LDA calculations performed in SIESTA 5.4.2 provide the ionisation energy and band gap of the 18 films with (010) faces collected here. The calculations were performed on structures relaxed beforehand with PBEsol.

| crystal | crystal structure | film | ionisation energy (eV) | band gap (eV) |
|---|---|---|---|---|
| HfO2(010) | P2_1/c | 10.3 Å | 3.787 | 2.2 |
| YScInN3(010) | Imm2 | 7.0 Å | 4.005 | 1.1 |
| SiGe3(010) | Imm2 | 13.1 Å, H-capped | 4.317 | 0.3 |
| Ge2TeS(010) | Cm | 9.9 Å | 4.861 | 0.6 |
| MnZnCdTe3(010) | Imm2 | 8.8 Å | 4.927 | 0.4 |
| Ca2Si2As3Br3(010) | Cm | 8.2 Å | 5.506 | 1.1 |
| Ga2Se3(010) | Cc | 5.8 Å | 5.629 | 1.3 |
| AuBiO3(010) | Ama2 | 13.2 Å | 5.684 | 0.7 |
| Li2ScBiS4(010) | C2/m | 3.8 Å | 5.719 | 2.7 |
| Cd2SnO4(010) | Pbam | 5.0 Å | 5.960 | 0.9 |
| ZnCd3Se2S2(010) | Cm | 6.2 Å | 6.079 | 2.1 |
| HfZn2SnO6(010) | P2_1/c | 10.7 Å | 6.369 | 1.8 |
| TlBiCl4(010) | Cmmm | 20.2 Å | 6.643 | 1.6 |
| NbVO5(010) | Cm | 7.4 Å | 7.200 | 1.8 |
| ZrO2(010) | Pca2_1 | 5.1 Å | 7.358 | 3.2 |
| ZrHfO4(010) | P2_1/c | 7.3 Å | 7.623 | 3.5 |
| CaF2(010) | Pnma | 5.3 Å | 8.511 | 7.1 |
| SiGeO4(010) | P2_1/c | 8.6 Å | 8.573 | 2.8 |

With 7.1 eV, CaF2(010) has the largest band gap of all entries, whereas the band gap of SiGe3(010), 0.3 eV, is the smallest. A higher ionisation energy is, for most entries, accompanied by a larger band gap. This does not apply to every pair. Cd2SnO4(010) has a higher ionisation energy than HfO2(010) (5.960 eV and 3.787 eV) and nevertheless a smaller band gap (0.9 eV and 2.2 eV). Although the ionisation energy of CaF2(010), 8.511 eV, is almost equal to that of SiGeO4(010), 8.573 eV, their band gaps differ clearly, at 7.1 eV and 2.8 eV.